**Calculated elastic constant C13, bulk modulus and volume per atom for crystals of four elements**

We ran SevenNet-l3i5 calculations in SevenNet 0.13.0 for 16 crystals of four elements, and the table gives their elastic constant C13, bulk modulus and volume per atom. The mean atomic mass needs no calculation, since the formula already fixes it.

| crystal | structure | C13 (GPa) | mean atomic mass (u) | bulk modulus (GPa) | volume per atom (Å³) |
|---|---|---|---|---|---|
| TiAlCuPt | P4mm | 130.80 | 83 | 133 | 14.7 |
| Si2SnPbC2 | P3m1 | 49.43 | 68 | 87 | 17.9 |
| Sr6SiGeO2 | P4/mmm | 21.14 | 66 | 39 | 26.2 |
| Ce2LuYO6 | P3m1 | 80.35 | 64 | 119 | 14.5 |
| KAgMo2C2 | P-6m2 | 48.11 | 60 | 95 | 16.2 |
| LiLaTa2O6 | P4/mmm | 104.21 | 60 | 188 | 13.1 |
| Mg2Cd2SeS3 | P3m1 | 35.19 | 56 | 50 | 25.5 |
| AlGaInP3 | P3m1 | 33.40 | 51 | 64 | 22.5 |
| Sr3LiNbO6 | R-3c | 43.42 | 42 | 90 | 14.6 |
| SrHfAl2O6 | P4/mmm | 106.23 | 42 | 188 | 10.2 |
| TiCd2SiO6 | P4/mmm | 152.85 | 40 | 208 | 10.6 |
| La2YAl3O9 | P-3m1 | 103.81 | 39 | 198 | 10.8 |
| Y2Sc3GaN6 | P3m1 | 100.90 | 39 | 181 | 12.3 |
| LaYAl2O6 | P4/mmm | 136.62 | 38 | 198 | 10.7 |
| V2CoNiSi8 | R3m | 136.73 | 37 | 169 | 13.8 |
| Li16Sb2N8O | R-3 | 51.94 | 18 | 83 | 10.0 |

TiCd2SiO6 tops the table in bulk modulus with 208 GPa, while Sr6SiGeO2 comes last with 39 GPa. In most pairs, the crystal with the higher elastic constant C13 also has the higher bulk modulus. Compare V2CoNiSi8 with La2YAl3O9. With 136.73 GPa, V2CoNiSi8 has a higher elastic constant C13 than La2YAl3O9 (103.81 GPa), and still its bulk modulus of 169 GPa is lower than that of La2YAl3O9, which is 198 GPa. A mean bulk modulus of 195 GPa holds for the 3 crystals that contain lanthanum, compared with 116 GPa for the others.